The table lists the maximum gap near the Fermi level, distance to the site's neighbours and change in volume per atom of 9 point defects in crystals that contain carbon, calculated with HSE06 in VASP.

| crystal | crystal structure | defect | max. gap near the Fermi level (eV) | mean distance to neighbours (Å) | change in volume (%) |
|---|---|---|---|---|---|
| SiC2N4 | Pn-3m | Ge-doped, cell of 56 atoms | 4.2 | 1.6113 | 0.1 |
| Si2PbC3 | P3m1 | 5.56% B | 1.3 | 1.9868 | 0.7 |
| Mg2C3 | Pnnm | 8.33% O | 2.4 | 1.9553 | 1.1 |
| SiC | P6_3mc | 3.12% In | 1.8 | 2.1138 | 1.6 |
| C | diamond | Co-doped, cell of 54 atoms | 3.1 | 1.7369 | 2.6 |
| AgCSN | Pnnm | 25% Se | 3.3 | 1.8112 | 3.0 |
| CuCSN | R3m | Te-doped, cell of 32 atoms | 3.2 | 2.0227 | 4.3 |
| Mg2C | antifluorite | 6.25% Se | 0.8 | 2.3957 | 5.2 |
| Al4CO4 | Cmc2_1 | 12.5% S | 3.0 | 2.1891 | 5.3 |

A larger maximum gap near the Fermi level is, as a rule, accompanied by a smaller distance to the site's neighbours. Compare Al4CO4 with 12.5% S and Si2PbC3 with 5.56% B: the maximum gap near the Fermi level is 3.0 eV for Al4CO4 with 12.5% S and 1.3 eV for Si2PbC3 with 5.56% B, while the distance to the site's neighbours is 2.1891 Å and 1.9868 Å. So the crystal with the larger maximum gap near the Fermi level here has the larger distance to the site's neighbours.